# Crystals that contain nickel: Fermi velocity, density and volume per atom

Table 1 lists the Fermi velocity, density and volume per atom of 9 crystals that contain nickel, calculated at the PBEsol level with GPAW 26.7.0. The column of mean atomic masses follows from the composition alone and required no calculation.

<table>
<tr><th>crystal</th><th>structure</th><th>mean Fermi velocity (×10⁵ m/s)</th><th>mean atomic mass (u)</th><th>density (g/cm³)</th><th>volume per atom (Å³)</th></tr>
<tr><td>LaNi2Si</td><td>R-3m</td><td>4.2</td><td>71.10</td><td>6.95</td><td>17.00</td></tr>
<tr><td>NiO</td><td>rock salt</td><td>3.6</td><td>37.35</td><td>7.11</td><td>8.72</td></tr>
<tr><td>AlCoNiCu</td><td>I-4m2</td><td>1.8</td><td>52.04</td><td>7.66</td><td>11.28</td></tr>
<tr><td>AlCoNiRu</td><td>I-4m2</td><td>2.4</td><td>61.42</td><td>8.51</td><td>11.99</td></tr>
<tr><td>CoNiSn2</td><td>P-3m1</td><td>5.6</td><td>88.76</td><td>8.89</td><td>16.57</td></tr>
<tr><td>CoNiCu</td><td>I4mm</td><td>3.2</td><td>60.39</td><td>9.30</td><td>10.78</td></tr>
<tr><td>InNiCuAg</td><td>Pmmm</td><td>6.3</td><td>86.23</td><td>9.87</td><td>14.50</td></tr>
<tr><td>InNiBi</td><td>half-Heusler</td><td>7.7</td><td>127.50</td><td>10.01</td><td>21.16</td></tr>
<tr><td>NiAgIr2</td><td>P4mm</td><td>3.1</td><td>137.75</td><td>16.56</td><td>13.81</td></tr>
</table>

Crystals with a larger volume per atom tend to have a higher Fermi velocity as well. One departure from this trend involves AlCoNiRu and NiO: although the volume per atom of AlCoNiRu is larger (11.99 Å³ versus 8.72 Å³), its Fermi velocity, 2.4 ×10⁵ m/s, is lower than that of NiO, 3.6 ×10⁵ m/s. Of the crystals in the table, 4 contain cobalt. Their mean Fermi velocity is 3.2 ×10⁵ m/s, whereas that of the others is 5.0 ×10⁵ m/s. Some of these crystals exist only on paper, and calculations of this kind cannot tell whether all of them can be made.